We calculated the shear modulus, band gap, Poisson's ratio and bulk modulus of 9 crystals of space group R-3m with r2SCAN+D3(BJ) as implemented in the unnamed code, and the values are collected in the table.

| crystal | shear modulus (GPa) | band gap (eV) | Poisson's ratio | bulk modulus (GPa) |
|---|---|---|---|---|
| ScZn2Ga3O8 | 81.42 | 3.3 | 0.31 | 189.53 |
| Sc3Zn2GaO8 | 78.10 | 3.7 | 0.30 | 173.85 |
| GaInN2 | 111.60 | 1.1 | 0.28 | 214.84 |
| Bi2Sb2S3 | 20.75 | 0.0 | 0.26 | 35.46 |
| ScInN2 | 121.66 | 2.3 | 0.25 | 205.08 |
| Bi2Se2S | 20.87 | 0.6 | 0.25 | 34.04 |
| Sb2Se2S | 22.33 | 0.1 | 0.24 | 35.57 |
| As2Te3 | 23.41 | 0.3 | 0.22 | 34.70 |
| GaAlN2 | 196.70 | 3.2 | 0.20 | 267.18 |

On the whole, the shear modulus and the band gap rose together: crystals whose shear modulus was higher mostly also had a larger band gap. The trend was broken by ScInN2 and Sc3Zn2GaO8: although the shear modulus was higher for ScInN2 (121.66 GPa) than for Sc3Zn2GaO8 (78.10 GPa), the band gap of ScInN2 was smaller, at 2.3 eV against 3.7 eV. The 3 crystals that contain scandium had a mean band gap of 3.1 eV, compared with 0.9 eV for the remainder.